Table of volume per atom, elastic constant C11 and Poisson's ratio for crystals that contain hafnium

Below are the volume per atom, elastic constant C11 and Poisson's ratio of 9 crystals that contain hafnium. All values come from calculations with r2SCAN in the unnamed code.

| crystal | structure | volume per atom (Å³) | C11 (GPa) | Poisson's ratio |
|---|---|---|---|---|
| ZrHf2C2N | P3m1 | 12.4 | 511 | 0.1914 |
| HfTa3C4 | P4/mmm | 11.4 | 595 | 0.2134 |
| Hf2TiCN2 | P3m1 | 11.2 | 492 | 0.2148 |
| HfTi2N3 | I4/mmm | 10.3 | 539 | 0.2330 |
| ZrHfN2 | P-6m2 | 11.8 | 523 | 0.2522 |
| HfO2 | rutile | 12.6 | 285 | 0.2937 |
| Hf3Ge | Pm-3n | 19.9 | 237 | 0.3139 |
| MgHfO3 | P4/mbm | 12.2 | 247 | 0.3647 |
| Hf2Co | I4/mcm | 17.8 | 197 | 0.3815 |

Crystals with a higher elastic constant C11 tend to have a smaller volume per atom, though not without exception. Compare ZrHfN2 with Hf2TiCN2: the elastic constant C11 is higher for ZrHfN2 (523 GPa) than for Hf2TiCN2 (492 GPa), while the volume per atom of ZrHfN2 (11.8 Å³) is larger than that of Hf2TiCN2 (11.2 Å³). This is an exception to the tendency. The volume per atom ranges from 10.3 Å³ for HfTi2N3 to 19.9 Å³ for Hf3Ge. Among the crystals, 4 contain nitrogen. Their mean volume per atom is 11.4 Å³, while the other crystals have a mean of 14.8 Å³.